## Crystals of space group R3m: density, maximum zone-centre phonon frequency without LO shift and volume per atom

Below are LDA results for 13 crystals of space group R3m. The calculations were run in CP2K 2026.2 and give the density, maximum zone-centre phonon frequency without LO shift and volume per atom of each crystal.

| crystal | density (g/cm³) | max. phonon at Γ, no LO shift (cm⁻¹) | volume per atom (Å³) |
|---|---|---|---|
| InTlTe3 | 7.83 | 126 | 29.770 |
| InTe | 5.88 | 208 | 34.242 |
| BiAsTe2S | 6.98 | 212 | 27.176 |
| ZnCdSe2 | 5.67 | 236 | 24.570 |
| In2SeS | 5.31 | 271 | 26.625 |
| AlSbTe2Se | 6.01 | 294 | 26.695 |
| Cd2PI | 5.29 | 305 | 30.043 |
| GaInS2 | 4.57 | 333 | 22.603 |
| Ga2SeS | 4.69 | 340 | 22.150 |
| AlInBiAs | 6.08 | 349 | 29.080 |
| AlInAs2 | 4.87 | 355 | 24.859 |
| Si3Sn | 3.73 | 476 | 22.589 |
| Al2SeS | 3.07 | 480 | 22.334 |

Of all crystals listed, Al2SeS has the highest maximum zone-centre phonon frequency without LO shift (480 cm⁻¹). InTlTe3 has the lowest maximum zone-centre phonon frequency without LO shift (126 cm⁻¹). There is an inverse tendency between maximum zone-centre phonon frequency without LO shift and density. Crystals with a higher maximum zone-centre phonon frequency without LO shift mostly show a lower density. An example against the trend is AlInBiAs. Its maximum zone-centre phonon frequency without LO shift of 349 cm⁻¹ exceeds the 271 cm⁻¹ of In2SeS. Its density of 6.08 g/cm³ is nonetheless higher than that of In2SeS, which is 5.31 g/cm³. The 4 crystals that contain tellurium have a mean maximum zone-centre phonon frequency without LO shift of 210 cm⁻¹. For the others, the mean is 349 cm⁻¹.